**Distance to the site's neighbours, substitution energy and change in volume per atom for a set of point defects in crystals that contain tin**

The following table contains calculated values of the distance to the site's neighbours, substitution energy and change in volume per atom for 9 point defects in crystals that contain tin. The calculations were carried out in GPAW 26.7.0 with PBEsol.

```
crystal     crystal structure                      defect  mean distance to neighbours (Å)  substitution energy (eV)  change in volume (%)
Ge3SnSe8                  P-4  Si-doped, cell of 24 atoms                             2.29                      -0.6                -0.479
SiGe2Sn                   R3m  Ga-doped, cell of 32 atoms                             2.48                      -0.2                -1.651
ZrSnSe2S2                  Cc  Al-doped, cell of 24 atoms                             2.52                      -0.7                -2.627
SiSn              zinc blende  As-doped, cell of 32 atoms                             2.49                       0.6                -0.680
Ta6GeSn                  Pm-3  As-doped, cell of 32 atoms                             2.89                      -0.1                -0.122
CdSnAs2                 I-42d  Ga-doped, cell of 32 atoms                             2.48                       0.1                -1.479
Cu2ZnSnSe4              I-42m  Hg-doped, cell of 32 atoms                             2.64                       0.5                 2.968
Ta6SnPb                  Pm-3  In-doped, cell of 32 atoms                             2.93                      -0.5                -0.286
Cu2ZnSnS4               I-42m  Lu-doped, cell of 32 atoms                             2.52                      -2.7                 0.545
```

Of the crystals listed, As-doped SiSn has the highest substitution energy, at 0.6 eV, and Lu-doped Cu2ZnSnS4 the lowest, at -2.7 eV. Within this table, the substitution energy gives no clear indication of the change in volume per atom.

All defects were treated as neutral. Their energies are given for atoms exchanged with the pure elements.